## Results for crystals that contain arsenic: Poisson's ratio and volume per atom

I ran SevenNet-0 calculations in SevenNet for 9 crystals that contain arsenic, and the table gives their Poisson's ratio and volume per atom. The mean atomic mass column is derived from the formulas, not from the calculations.

| crystal | Poisson's ratio | volume per atom (Å³) | mean atomic mass (u) |
|---|---|---|---|
| AlGa3Sb2As2 (Cm) | 0.32 | 26.61 | 79 |
| Al3In3SbAs3P2 (P31m) | 0.33 | 26.30 | 69 |
| GaIn4AsP4 (R3m) | 0.30 | 25.86 | 73 |
| Al5As4P (I-4) | 0.29 | 22.94 | 47 |
| Al4As3P (P3m1) | 0.30 | 22.85 | 45 |
| Al5As3P2 (R3m) | 0.30 | 22.38 | 42 |
| In2BAs2P (I-4m2) | 0.41 | 22.08 | 70 |
| Al5AsP4 (I-4m2) | 0.33 | 21.30 | 33 |
| HfTiAsC (P4/mmm) | 0.31 | 15.50 | 78 |

At the top of the Poisson's ratio range is In2BAs2P with 0.41, and at the bottom is Al5As4P with 0.29. Knowing the volume per atom of a crystal in this set says little about its Poisson's ratio. For Al5As3P2 the Poisson's ratio is 0.30 and for In2BAs2P it is 0.41, a clear difference, even though their volume per atom values, 22.38 Å³ and 22.08 Å³, are nearly the same. The 3 crystals that contain indium have a mean Poisson's ratio of 0.35, the others a mean of 0.31.